The following table holds calculated values. It gives the volume per atom, formation energy and maximum zone-centre phonon frequency without LO shift for 15 crystals that contain chlorine. The calculations used PBE in Quantum ESPRESSO. The formula of each crystal gives its mean atomic mass. No calculation is involved in that value. Volumes from PBE tend to be slightly larger than measured ones. As a result, the densities come out slightly too low. These results say nothing about whether each crystal can be made. Some are known only from calculations.

```
crystal             mean atomic mass (u)  volume per atom (Å³)  formation energy (eV/atom)  max. phonon at Γ, no LO shift (cm⁻¹)
Be2AlN2Cl (P-6m2)                     18                   9.6                      -0.798                                839.76
LiCl (wurtzite)                       21                  21.0                      -1.888                                356.34
Li4AgCl5 (I4/mmm)                     31                  18.7                      -1.554                                341.07
AlCl3 (ReO3 type)                     33                  25.8                      -1.245                                263.04
AlCl3 (P321)                          33                  22.2                      -1.309                                374.04
Na4BrCl3 (I4/mmm)                     35                  24.3                      -1.789                                179.85
Ca3PCl3 (Pm-3m)                       37                  26.6                      -2.057                                259.48
CaCl2 (Pnnm)                          37                  29.0                      -2.459                                238.53
NaCuCl2 (P4/mmm)                      39                  19.5                      -0.989                                260.16
Cs2ScAgCl6 (Fm-3m)                    63                  29.7                      -1.839                                277.65
Cs2AgBiCl6 (Fm-3m)                    80                  32.8                      -1.391                                255.21
Cs3BrCl2 (P-6m2)                      92                  45.9                      -1.946                                136.52
BaSbCl (Cc)                           98                  38.1                      -1.104                                117.07
CsPbBrCl2 (P4/mmm)                    98                  39.5                      -1.516                                105.83
Cs2PtI3Cl3 (R3m)                     105                  40.1                      -1.123                                282.45
```

As a rule, a higher maximum zone-centre phonon frequency without LO shift goes with a lower mean atomic mass in this table. Cs2PtI3Cl3 and Na4BrCl3 form an exception. Cs2PtI3Cl3 has the higher maximum zone-centre phonon frequency without LO shift of the two, with 282.45 cm⁻¹ against 179.85 cm⁻¹. Its mean atomic mass, however, is higher, with 105 u against 35 u. No crystal in the table has a maximum zone-centre phonon frequency without LO shift above that of Be2AlN2Cl, which is 839.76 cm⁻¹. None has a maximum zone-centre phonon frequency without LO shift below that of CsPbBrCl2, which is 105.83 cm⁻¹. The mean maximum zone-centre phonon frequency without LO shift is 492.28 cm⁻¹ for the 3 crystals that contain aluminium. It is 234.18 cm⁻¹ for all other crystals.